# A computational survey of densities of states near the Fermi level in crystals of space group C2/m

The densities of states near the Fermi level of 9 crystals of space group C2/m were determined by LDA calculations in GPAW 26.7.0 and are presented below. The crystal structures were relaxed beforehand with PBEsol. The mean atomic mass is not a computed quantity but follows directly from the chemical formula.

\begin{tabular}{lrr}
\hline
crystal & DOS within 0.2 eV of the Fermi level (states/eV per atom) & mean atomic mass (u) \\
\hline
Al4Ni3 & 0.49 & 41 \\
Mo2S3O3 & 0.36 & 42 \\
LiCuAgS2 & 0.26 & 48 \\
Co5Rh & 1.46 & 66 \\
LiCuAgSe2 & 0.32 & 67 \\
AlGaSbAs & 0.34 & 73 \\
LiCuAgTe2 & 0.36 & 87 \\
In3Au & 0.42 & 135 \\
Au4Pd & 0.33 & 179 \\
\hline
\end{tabular}

The present results reveal no clear association between mean atomic mass and density of states near the Fermi level.